Computed gap between filled and empty levels and maximum shift of a host atom for point defects in crystals that contain silicon

Listed below are 13 point defects in crystals that contain silicon together with their gap between filled and empty levels and maximum shift of a host atom. These values were obtained from calculations with r2SCAN performed in the unnamed plane-wave code.

| crystal | crystal structure | defect | gap between filled and empty levels (eV) | max. shift of a host atom (Å) |
|---|---|---|---|---|
| CoSi | P2_13 | B interstitial, cell of 33 atoms | 0.00 | 0.305 |
| Si3Ge5Sn2 | Imm2 | Ge-on-Si antisite (site 1 of 2), cell of 30 atoms | 0.48 | 0.046 |
| Si2GeN4 | P1 | N vacancy (site 9 of 16), cell of 27 atoms | 0.00 | 0.185 |
| SiGeO4 | C222_1 | Ge-on-Si antisite, cell of 24 atoms | 4.85 | 0.134 |
| Si3Ge2SnN8 | Pm | Sn interstitial, cell of 43 atoms | 2.02 | 2.346 |
| Si7Ge4Sn | Cm | Sn-on-Si antisite (site 7 of 7), cell of 24 atoms | 0.43 | 0.177 |
| Si2Ge | Cm | Si vacancy (site 3 of 8), cell of 23 atoms | 0.00 | 0.227 |
| Si15Ge | Cm | Ge interstitial, cell of 49 atoms | 0.00 | 0.123 |
| ZrSi2Ge2SnN8 | Pm | Zr-on-Si antisite (site 2 of 2), cell of 28 atoms | 2.32 | 0.417 |
| SiC | P6_3mc | Si vacancy (site 2 of 3), cell of 47 atoms | 0.52 | 0.317 |
| Ru4Si3Ge | R3 | Ge vacancy, cell of 31 atoms | 0.00 | 0.140 |
| Si5GeSn2 | Cm | Si interstitial, cell of 33 atoms | 0.19 | 1.855 |
| Zn2SiGeAs4 | I-4 | As vacancy, cell of 39 atoms | 0.00 | 0.406 |

No clear relation between the gap between filled and empty levels and the maximum shift of a host atom was evident in this table.